### Calculated mean nearest-neighbour distances of crystals of space group P2_1/c that contain oxygen

VASP 6.6.1 calculations with r2SCAN gave the mean nearest-neighbour distances of the 10 crystals of space group P2_1/c that contain oxygen tabulated below. The mean atomic mass is taken from the formula, not from any calculation.

```
crystal    mean nearest-neighbour distance (Å)  mean atomic mass (u)
LiCO2                                   1.4444                  12.7
NaBO2                                   1.5817                  16.4
ZrSnO4                                  2.0697                  45.7
WO2                                     2.0326                  71.9
IrRuO4                                  1.9834                  59.5
TiRuO4                                  1.9364                  35.5
LiBO2                                   1.4932                  12.4
Ba2Sb2O5                                2.1265                  66.5
LaLuAl2O6                               1.8563                  46.4
Ag3O4                                   2.0356                  55.4
```

The largest mean nearest-neighbour distance belongs to Ba2Sb2O5 (2.1265 Å), the smallest mean nearest-neighbour distance to LiCO2 (1.4444 Å). As a rule, the mean nearest-neighbour distance is larger where the mean atomic mass is higher. IrRuO4 and ZrSnO4 run against the tendency. IrRuO4 has the higher mean atomic mass, 59.5 u against 45.7 u, yet the smaller mean nearest-neighbour distance, 1.9834 Å against 2.0697 Å.